Using UPET and PET-OMat-S, we calculated the maximum shift of a host atom, defect formation energy and outward shift of the neighbours of 14 point defects in crystals that contain titanium, and the table that follows lists them for each crystal.

```
crystal	crystal structure	defect	max. shift of a host atom (Å)	defect formation energy (eV)	mean outward shift of neighbours (Å)
TiMo3CN3	P3m1	Ti-on-Mo antisite (site 3 of 3), cell of 32 atoms	0.017	-1.74	0.0
Hf2TiCN2	P3m1	Hf-on-Ti antisite (next to 6 N), cell of 36 atoms	0.047	-0.26	0.0
TiTaSi4	F222	Ti-on-Ta antisite, cell of 36 atoms	0.046	-0.22	0.0
TiSiC2	P3m1	C vacancy (site 8 of 8), cell of 47 atoms	0.068	0.82	0.0
TiAlMoC	P-6m2	Al-on-Mo antisite, cell of 32 atoms	0.032	1.33	0.0
ZrTiSi4	Amm2	Si vacancy (site 3 of 4), cell of 53 atoms	0.115	1.41	0.0
Ti2Zn	I4/mmm	Ti vacancy, cell of 26 atoms	0.250	2.14	-0.1
HfTi2NbN4	Pmm2	Ti vacancy (site 2 of 2), cell of 31 atoms	0.098	2.51	0.0
ZrTi3Si3Ge	Pm	Ti vacancy (site 1 of 3), cell of 31 atoms	0.132	2.84	-0.1
HfTi2N3	I4/mmm	N vacancy (next to 1 Hf and 5 Ti), cell of 29 atoms	0.106	3.09	0.1
ZrHf2TiSi4	Pm	Hf vacancy (site 1 of 2), cell of 31 atoms	0.086	3.44	-0.1
TiPtSi	I-4m2	Si vacancy, −0.8% biaxial strain in the (001) plane, cell of 23 atoms	0.055	3.57	0.1
TiO2	Pnnm	Ti vacancy, +1.5% biaxial strain in the (100) plane, cell of 47 atoms	0.303	14.07	0.2
ZrHf2TiO8	I-4	Hf vacancy (4-fold site), cell of 23 atoms	0.362	16.14	0.3
```

If you plot the defect formation energy against the maximum shift of a host atom, most points follow a rising trend, so a larger maximum shift of a host atom usually means a higher defect formation energy. You can see an exception in the Si vacancy in ZrTiSi4 and the Si vacancy in TiPtSi: the Si vacancy in ZrTiSi4 has the larger maximum shift of a host atom of the two, 0.115 Å compared with 0.055 Å, and still its defect formation energy (1.41 eV) is lower than that of the Si vacancy in TiPtSi (3.57 eV). Likewise, the defect formation energy of the Ti vacancy in Ti2Zn, 2.14 eV, is lower than that of the Hf vacancy in ZrHf2TiSi4, 3.44 eV, even though the maximum shift of a host atom of the Ti vacancy in Ti2Zn is larger (0.250 Å versus 0.086 Å). The 4 crystals that contain carbon have a mean defect formation energy of 0.04 eV, while the others average 4.90 eV. All defects here are neutral, and their energies refer to atoms exchanged with the pure elements.